### Table of lattice parameter c, Debye temperature and elastic constant C44 for crystals of the CdI2 type

Listed below are 9 crystals of the CdI2 type. For each, the lattice parameter c, Debye temperature and elastic constant C44 were obtained by calculation with PET-OMAD-S in UPET.

```
crystal  c (Å)  elastic Debye temperature (K)  C44 (GPa)
Nb2Mo    2.830                            298         62
Ta2Mo    2.850                            263         76
CaGe2    4.868                            287         37
Ta2C     4.901                            374         91
SrPb2    4.939                            125         21
BaPb2    5.118                            128         22
PtTe2    5.180                            176         20
BaSi2    5.223                            316         49
LiCu2    6.345                            333         23
```

The Debye temperature ranges from 125 K for SrPb2 to 374 K for Ta2C. The Debye temperature and the elastic constant C44 tend to rise together across the table. A counterexample is provided by LiCu2 and Ta2Mo. The Debye temperature is 333 K for LiCu2 and 263 K for Ta2Mo, so that of LiCu2 is higher. The elastic constant C44 is 23 GPa for LiCu2 and 76 GPa for Ta2Mo, so that of LiCu2 is lower.